This entry gives the calculated formation energy, volume per atom and density for 13 crystals of space group Pmmm, obtained with PBE in CP2K. The formula gives the mean atomic mass directly. It is not an outcome of the calculations.

| crystal | formation energy (eV/atom) | volume per atom (Å³) | density (g/cm³) | mean atomic mass (u) |
|---|---|---|---|---|
| ZrHf2TiO8 | -3.3750 | 12.24 | 7.05 | 52.01 |
| ZrTiO4 | -3.1358 | 11.99 | 4.69 | 33.85 |
| W2SiGeO8 | -1.8451 | 10.35 | 7.97 | 49.70 |
| Lu2CoPtC2 | -0.4578 | 15.30 | 11.36 | 104.66 |
| Lu2CoRhC2 | -0.4004 | 14.98 | 9.90 | 89.30 |
| TiNbSiGe | -0.3724 | 16.13 | 6.22 | 60.37 |
| ZrTaSi2 | -0.3698 | 16.96 | 8.04 | 82.09 |
| Ti2Ta2Si3Ge | -0.3606 | 15.57 | 8.19 | 76.81 |
| TaVSi2 | -0.2534 | 14.43 | 8.29 | 72.02 |
| Ta3Si5 | -0.2170 | 15.46 | 9.17 | 85.41 |
| CsLaSi4 | -0.2140 | 28.81 | 3.69 | 64.03 |
| NiPd3Si8 | -0.1948 | 15.64 | 5.33 | 50.22 |
| ZnAlCuAs2 | 0.1600 | 20.30 | 5.00 | 61.15 |

No crystal here exceeds ZnAlCuAs2 in formation energy (0.1600 eV/atom), and none falls below ZrHf2TiO8 (-3.3750 eV/atom). As a rule, the formation energy is higher where the volume per atom is larger, with some exceptions.

TiNbSiGe runs against this trend. Its volume per atom is larger than that of TaVSi2 (16.13 Å³ against 14.43 Å³), yet its formation energy is lower (-0.3724 eV/atom against -0.2534 eV/atom). Among the crystals that contain oxygen, 3 in number, the formation energy averages -2.7853 eV/atom. Among the rest it averages -0.2680 eV/atom.